# Computed density, maximum zone-centre phonon frequency without LO shift and electronic permittivity of crystals that contain lithium

This table gives computed density, maximum zone-centre phonon frequency without LO shift and electronic permittivity for 9 crystals that contain lithium. The calculations used PBE as implemented in VASP.

| crystal | structure | density (g/cm³) | max. phonon at Γ, no LO shift (cm⁻¹) | electronic relative permittivity |
|---|---|---|---|---|
| Na3LiBr4 | P-43m | 2.46 | 271.40 | 2.393 |
| LiNb2HO6 | R3 | 4.83 | 1230.64 | 6.010 |
| LiCl | zinc blende | 1.68 | 304.61 | 2.457 |
| LiAgCl2 | P4/mmm | 3.77 | 193.28 | 3.950 |
| LiTaO3 | R-3c | 7.19 | 884.26 | 5.417 |
| LiYSeO | P3m1 | 4.13 | 476.27 | 4.974 |
| Li2ZrF6 | P-31m | 3.51 | 557.57 | 2.323 |
| Li2ZrTeO6 | R3 | 4.94 | 767.33 | 4.362 |
| SrLi4S2Br2 | P4/mmm | 2.62 | 455.99 | 3.444 |

In most cases, the crystals with a higher density also have a higher electronic permittivity. Compare Li2ZrF6 with LiCl. The density is higher for Li2ZrF6 (3.51 g/cm³ against 1.68 g/cm³). The electronic permittivity is lower for Li2ZrF6 (2.323 against 2.457). The mean density is 5.27 g/cm³ over the 4 crystals that contain oxygen. It is 2.81 g/cm³ over the remaining crystals. Calculations with PBE typically give slightly too large volumes. This makes the densities slightly too low. Calculations of this kind do not establish that each crystal can be made. Some of these crystals exist only on paper.